### Debye temperature, Fermi velocity and longitudinal speed of sound of crystals that contain antimony

Calculated values of Debye temperature, Fermi velocity and longitudinal speed of sound for 10 crystals that contain antimony follow. Method: PBEsol, program: the unnamed code. Whether every crystal here can actually be made is not settled by these calculations, and some are known only on paper.

```
crystal                elastic Debye temperature (K)  mean Fermi velocity (×10⁵ m/s)  longitudinal speed of sound (km/s)
Mo2SbP (P-6m2)                                 451.4                             4.7                                 6.2
Mo2SbAs (P-6m2)                                410.9                             4.7                                 5.7
NiAuSnSb (P3m1)                                236.1                             7.3                                 3.9
MnPtSb (half-Heusler)                          216.0                             7.7                                 4.0
InAuPdSb (P3m1)                                203.2                             8.5                                 3.7
AgPdSnSb (P3m1)                                208.2                             8.5                                 3.8
GaInSb2 (R-3m)                                 172.1                             9.1                                 3.4
In2SbAs (P-4m2)                                209.8                             9.6                                 3.7
Al2SbAs (Pmm2)                                 322.0                            10.4                                 5.1
GaInSb2 (C222)                                 175.0                            10.8                                 3.3
```

Crystals with a higher Fermi velocity mostly have a lower longitudinal speed of sound. The trend breaks for Al2SbAs and InAuPdSb. Although the Fermi velocity of Al2SbAs is higher, at 10.4 ×10⁵ m/s against 8.5 ×10⁵ m/s, its longitudinal speed of sound of 5.1 km/s is higher than the 3.7 km/s of InAuPdSb. For the remaining entries the mean Fermi velocity is 7.2 ×10⁵ m/s, against 9.5 ×10⁵ m/s for the 4 that contain indium.